The table lists the mean nearest-neighbour distance and density of 9 crystals of four elements, calculated with MS2 in VASP 6.6.1. No calculation is needed for the mean atomic mass, which follows from the formula.

\begin{tabular}{lrrr}
\hline
crystal & mean nearest-neighbour distance (Å) & mean atomic mass (u) & density (g/cm³) \\
\hline
Ca2SnPI3 (P4/mmm) & 3.09 & 87 & 4.3 \\
Rb2CdI2Cl2 (I4/mmm) & 2.98 & 87 & 3.9 \\
Ni2Pt2Si3Ge (Pm) & 2.33 & 83 & 10.1 \\
Zr2HfW3N6 (P3) & 2.11 & 83 & 12.0 \\
MnGaSe2Br (P2/m) & 2.56 & 73 & 4.9 \\
Ca3Ag3SbP2 (P-6) & 2.81 & 70 & 5.4 \\
Ti3VW2N6 (Amm2) & 2.11 & 54 & 9.4 \\
GaBPN (Pmn2\_1) & 1.77 & 31 & 4.5 \\
YScSi2O7 (C2) & 1.73 & 27 & 3.7 \\
\hline
\end{tabular}

Of all entries, Ca2SnPI3 has the largest mean nearest-neighbour distance (3.09 Å) and YScSi2O7 the smallest (1.73 Å). A larger mean nearest-neighbour distance is, as a rule, accompanied by a higher mean atomic mass. The tendency does not hold for Ca3Ag3SbP2 and Zr2HfW3N6. Although the mean nearest-neighbour distance of Ca3Ag3SbP2, 2.81 Å, is larger than that of Zr2HfW3N6, 2.11 Å, its mean atomic mass of 70 u is lower than the 83 u of Zr2HfW3N6.